# Density and mean nearest-neighbour distance for a set of crystals of space group P4/mmm that contain oxygen

Here we list density and mean nearest-neighbour distance for 15 crystals of space group P4/mmm that contain oxygen. The calculations used r2SCAN and were run in VASP. Note on mean atomic mass: it is derived from the formula alone.

```
crystal     density (g/cm³)  mean atomic mass (u)  mean nearest-neighbour distance (Å)
Ca2Cr2O5                4.1                  29.3                                2.053
Ca2TiSnO6               4.6                  34.3                                2.102
YMgNO                   4.7                  35.8                                2.257
SrCrO2                  5.2                  42.9                                2.152
Mg5HgO6                 5.5                  34.8                                2.076
K2TiWO6                 5.5                  40.6                                2.082
Ba2SrTi3O9              5.7                  43.3                                2.139
CrW2O9                  5.9                  47.0                                1.872
Sr3Zr2PbO9              6.1                  53.1                                2.252
LaLuSc2O6               6.4                  50.0                                2.163
Ba3HfTi2O9              6.9                  55.3                                2.169
ZrAl2PbO6               7.3                  44.8                                1.986
SrGe2PbO6               8.0                  53.6                                2.070
BaSrHf2O6               8.0                  67.8                                2.229
InBi2BrO4               8.3                  84.6                                2.392
```

The highest density belongs to InBi2BrO4 (8.3 g/cm³). The lowest density belongs to Ca2Cr2O5 (4.1 g/cm³). In most cases, the density is higher where the mean atomic mass is higher. This is a tendency, not a rule. The trend does not hold for Sr3Zr2PbO9 and ZrAl2PbO6. Mean atomic mass: 53.1 u for Sr3Zr2PbO9, 44.8 u for ZrAl2PbO6. Density: 6.1 g/cm³ for Sr3Zr2PbO9, 7.3 g/cm³ for ZrAl2PbO6. So Sr3Zr2PbO9 has the higher mean atomic mass, but its density is lower. The atoms of Sr3Zr2PbO9 are heavier than those of ZrAl2PbO6. Yet Sr3Zr2PbO9 is the less dense one. The reason is volume. Each atom in Sr3Zr2PbO9 takes up 14.57 Å³, against 10.17 Å³ in ZrAl2PbO6. A similar mean atomic mass does not mean a similar density. Sr3Zr2PbO9 and SrGe2PbO6 have 53.1 u and 53.6 u, but 6.1 g/cm³ and 8.0 g/cm³.